The table contains 14 point defects in crystals that contain scandium. For each crystal it shows the outward shift of the neighbours, maximum shift of a host atom and gap between filled and empty levels, calculated with r2SCAN in the unnamed plane-wave code.

```
crystal     crystal structure                                               defect  mean outward shift of neighbours (Å)  max. shift of a host atom (Å)  gap between filled and empty levels (eV)
Sc2GaInO6                  R3            O vacancy (site 1 of 2), cell of 39 atoms                                  -0.1                          0.545                                       2.7
LuScSi2O7                  C2            O vacancy (site 3 of 4), cell of 32 atoms                                  -0.3                          0.307                                       4.2
ScZn3AlO6                 R3m            O vacancy (site 2 of 6), cell of 32 atoms                                  -0.2                          0.257                                       3.0
ScGaO3                     Cm  O vacancy (next to 1 Ga and 3 Sc), cell of 29 atoms                                   0.0                          0.242                                       2.4
YScSiO5                    C2           O vacancy (site 9 of 10), cell of 31 atoms                                  -0.2                          0.198                                       3.0
ScAlO3                    R3c                         Sc vacancy, cell of 39 atoms                                   0.2                          0.194                                       0.2
YSc3AlN5                  R3m            N vacancy (site 3 of 5), cell of 29 atoms                                   0.1                          0.146                                       0.0
YSc4N5                   C2/m                          Y vacancy, cell of 49 atoms                                   0.1                          0.135                                       0.0
Sc2AlIn2N5                R3m    Al-on-Sc antisite (site 2 of 2), cell of 40 atoms                                  -0.1                          0.080                                       2.0
Sc3Al2InN6               P3m1            N vacancy (site 4 of 6), cell of 47 atoms                                   0.0                          0.074                                       0.0
ScN                 rock salt                          N vacancy, cell of 31 atoms                                   0.1                          0.074                                       0.0
Sc3InN4                I4/mmm    In-on-Sc antisite (site 1 of 2), cell of 40 atoms                                   0.1                          0.065                                       1.3
Sc4AlN5                  R-3m            N vacancy (site 3 of 3), cell of 39 atoms                                   0.1                          0.062                                       0.0
Sc2InN3                 P-3m1    In-on-Sc antisite (site 3 of 3), cell of 48 atoms                                   0.0                          0.049                                       1.2
```

The table shows a tendency for the gap between filled and empty levels to increase with the maximum shift of a host atom. Some crystals do not fit this tendency. The N vacancy in YSc3AlN5 and the In-on-Sc antisite in Sc3InN4 do not follow this tendency. The N vacancy in YSc3AlN5 has the larger maximum shift of a host atom (0.146 Å against 0.065 Å), but its gap between filled and empty levels is smaller (0.0 eV against 1.3 eV).